Using the unnamed code with r2SCAN+SOC, I obtained the substitution energy, distance to the site's neighbours, density of states near the Fermi level and change in volume per atom of 14 point defects in crystals that contain niobium, listed in the table below.

```
crystal   crystal structure                      defect  substitution energy (eV)  mean distance to neighbours (Å)  DOS within 0.4 eV of the Fermi level (states/eV per atom)  change in volume (%)
Nb                      bcc  Zn-doped, cell of 32 atoms                      0.03                             2.83                                                       1.29                 -0.71
Nb3Si                 Pm-3n  As-doped, cell of 32 atoms                     -0.13                             2.87                                                       0.99                  0.22
NbIr                 P4/mmm  Ta-doped, cell of 32 atoms                     -0.18                             2.83                                                       0.81                  0.02
Nb4Al3               P6/mmm  Zn-doped, cell of 28 atoms                      0.23                             2.81                                                       0.73                 -0.35
Nb3Au2               I4/mmm  Pt-doped, cell of 25 atoms                     -0.63                             3.02                                                       0.66                 -0.34
NbS               NiAs type  Cl-doped, cell of 36 atoms                      1.70                             2.73                                                       0.61                  0.95
Nb5Si3             P6_3/mcm  As-doped, cell of 32 atoms                     -0.05                             2.83                                                       0.58                  0.28
CaNbPd6              P4/mmm  Mg-doped, cell of 32 atoms                      0.15                             2.84                                                       0.41                 -1.35
Nb2GaC             P6_3/mmc  Sn-doped, cell of 32 atoms                      0.48                             3.02                                                       0.40                  1.18
NbB2                 P6/mmm   W-doped, cell of 54 atoms                      2.15                             2.43                                                       0.34                 -0.34
NbAlRu2             Heusler  Sn-doped, cell of 32 atoms                      1.75                             2.72                                                       0.33                  1.10
Zr2NbC2N              P-3m1  Ta-doped, cell of 24 atoms                     -0.12                             2.26                                                       0.25                 -0.18
NbN               NiAs type  Al-doped, cell of 36 atoms                      2.08                             2.16                                                       0.24                 -0.77
Ta4NbN5               P-6m2  Mo-doped, cell of 40 atoms                      1.72                             2.22                                                       0.07                 -0.40
```

As a rule, though with some exceptions, I find a larger distance to the site's neighbours for crystals whose density of states near the Fermi level is higher. For Zn-doped Nb4Al3 and Sn-doped Nb2GaC, the trend is reversed: Zn-doped Nb4Al3 has the higher density of states near the Fermi level of the two (0.73 states/eV per atom and 0.40 states/eV per atom), but the distance to the site's neighbours of Zn-doped Nb4Al3 (2.81 Å) is smaller than that of Sn-doped Nb2GaC (3.02 Å). I also find the tendency broken for Zn-doped Nb and Pt-doped Nb3Au2. Here Zn-doped Nb has a density of states near the Fermi level of 1.29 states/eV per atom and Pt-doped Nb3Au2 one of 0.66 states/eV per atom, so the density of states near the Fermi level of Zn-doped Nb is higher, but the distance to the site's neighbours of Zn-doped Nb is smaller, at 2.83 Å against 3.02 Å. Defect energies refer to neutral defects, with atoms exchanged with the pure elements.